### Density, shear modulus and mean nearest-neighbour distance computed for crystals of space group Cm that contain phosphorus

MACE 0.3.16 was used to calculate the density, shear modulus and mean nearest-neighbour distance of 9 crystals of space group Cm that contain phosphorus with MACE-MPA-0, and the results were entered in the table.

```
crystal        density (g/cm³)  shear modulus (GPa)  mean nearest-neighbour distance (Å)
In5Sb2As2P                5.28                   19                                2.682
TaNb3As6P2                7.63                   76                                2.588
Ga2In6SbAsP6              4.73                   27                                2.521
Ga5Sb2As2P                5.07                   30                                2.489
Al5Sb2As2P                3.72                   31                                2.478
Al5InAs5P                 3.82                   33                                2.464
Ga12BiSb4AsP6             4.97                   27                                2.453
Bi3SbPClO4                7.27                   16                                2.324
In6PN5                    6.24                   38                                2.212
```

TaNb3As6P2 showed the highest shear modulus in the table (76 GPa), while the lowest shear modulus, 16 GPa, was found for Bi3SbPClO4. Sorting the crystals by mean nearest-neighbour distance left their values of shear modulus without any clear pattern. The 6 crystals that contain antimony had a mean shear modulus of 25 GPa, the others a mean of 49 GPa.